### Crystals of space group P3m1 that contain antimony: formation energy and lattice parameter a

For 17 crystals of space group P3m1 that contain antimony I calculated the formation energy and lattice parameter a with PBEsol, using VASP, and collected the results below. The mean atomic mass column isn't a calculated result. It follows directly from the formula.

| crystal | formation energy (eV/atom) | a (Å) | mean atomic mass (u) |
|---|---|---|---|
| Ca2SbI | -1.2951 | 4.6558 | 82.20 |
| Al2GaIn3Sb6 | -0.0754 | 4.4803 | 99.89 |
| GaInSb2 | -0.0641 | 4.4542 | 107.02 |
| In3SbAs2 | -0.1329 | 4.4094 | 102.68 |
| AlGa7Sb8 | -0.1058 | 4.3145 | 93.07 |
| In3SbP2 | -0.1052 | 4.2924 | 88.03 |
| GaInBSb3 | 0.2695 | 4.1935 | 93.44 |
| Al2GaSbAs2 | -0.2593 | 4.1290 | 65.88 |
| EuSiSb2 | -0.0029 | 3.9403 | 105.89 |
| Al3Sb3AsP5 | -0.0530 | 3.8575 | 56.33 |
| Al2GaSbAs2N2 | -0.0703 | 3.8224 | 52.91 |
| Ga3SbPN | -0.0196 | 3.7551 | 62.65 |
| InB5Sb4As2 | 0.3322 | 3.7138 | 67.15 |
| In3SbN2 | 0.0830 | 3.5024 | 82.37 |
| AlB2Sb2P | 0.2432 | 3.4072 | 53.85 |
| InBSbAs | 0.1531 | 3.2972 | 80.58 |
| B2SbN | 0.7128 | 3.1801 | 39.35 |

The largest lattice parameter a belongs to Ca2SbI (4.6558 Å), the smallest to B2SbN (3.1801 Å). On the whole, lattice parameter a goes down as formation energy goes up: where the formation energy is higher, the lattice parameter a tends to be smaller. GaInSb2 and Al2GaSbAs2 go against this. GaInSb2 has the higher formation energy of the two (-0.0641 eV/atom against -0.2593 eV/atom), yet its lattice parameter a is larger: 4.4542 Å against 4.1290 Å. In3SbN2 3.5024 Å, In3SbP2 4.2924 Å, In3SbAs2 4.4094 Å: a step down the group each time, and each time a rise in the lattice parameter a. Averaged over the 5 crystals that contain boron, the lattice parameter a is 3.5584 Å. For the rest it is 4.1344 Å.